### Formation energy and mean nearest-neighbour distance of crystals that contain gallium

All formation energy and mean nearest-neighbour distance values in the following table come from PBE calculations in VASP. The table covers 11 crystals that contain gallium.

```
crystal         structure  formation energy (eV/atom)  mean nearest-neighbour distance (Å)
GaInAs2                C2                       -0.28                                 2.54
AlGa4Sb4N              Cm                       -0.03                                 2.41
CaGa2Si2           I4/mmm                       -0.15                                 2.69
AlGa2In2Sb3As2         Cm                       -0.19                                 2.60
GaInB2N4              R3m                       -0.09                                 1.70
Ga2In3As5              Cm                       -0.27                                 2.55
Ga3BP4              P-43m                       -0.28                                 2.17
Ga2PbO4              Ama2                       -1.67                                 1.93
GaIn2SbP2            P3m1                       -0.13                                 2.58
AlGa5Bi6               Cm                        0.04                                 2.79
LaGa2Pd2           P4/nmm                       -0.82                                 2.70
```

The mean nearest-neighbour distance ranges from 1.70 Å for GaInB2N4 up to 2.79 Å for AlGa5Bi6. Among these crystals, knowing the formation energy tells me little about the mean nearest-neighbour distance.